The table below gives the phonon-limited resistivity at 300 K, basal-plane product of resistivity and mean free path, basal-plane Drude plasma energy and bulk modulus of 7 crystals of space group P-3m1, as calculated with PBEsol in the unnamed code.

```
crystal,resistivity from phonons at 300 K (μΩ cm),basal-plane product of resistivity and mean free path (×10⁻¹⁶ Ω m²),basal-plane Drude plasma energy (eV),bulk modulus (GPa)
Ti3Cu2Mo,40.19,10.09,3.796,158
Ti3MoGe2,66.87,15.18,2.908,166
Ti3MoSi2,62.61,14.41,3.082,174
Sc2ZrN3,15.86,13.29,5.506,231
Sc2HfN3,12.31,12.93,5.741,233
Zr3CN2,13.50,8.66,7.211,257
Ti3CN2,14.86,7.82,6.579,289
```

The bulk modulus generally increases with the basal-plane Drude plasma energy. Where the basal-plane Drude plasma energy is higher, the bulk modulus is for the most part higher too. An exception is found in Ti3Cu2Mo and Ti3MoGe2. The basal-plane Drude plasma energy of Ti3Cu2Mo is higher (3.796 eV against 2.908 eV), but its bulk modulus, at 158 GPa, is lower than that of Ti3MoGe2, at 166 GPa. The mean bulk modulus is 166 GPa for the 3 crystals that contain molybdenum, as against 252 GPa for the rest of the table. The highest bulk modulus in the table belongs to Ti3CN2 (289 GPa). The lowest is that of Ti3Cu2Mo (158 GPa).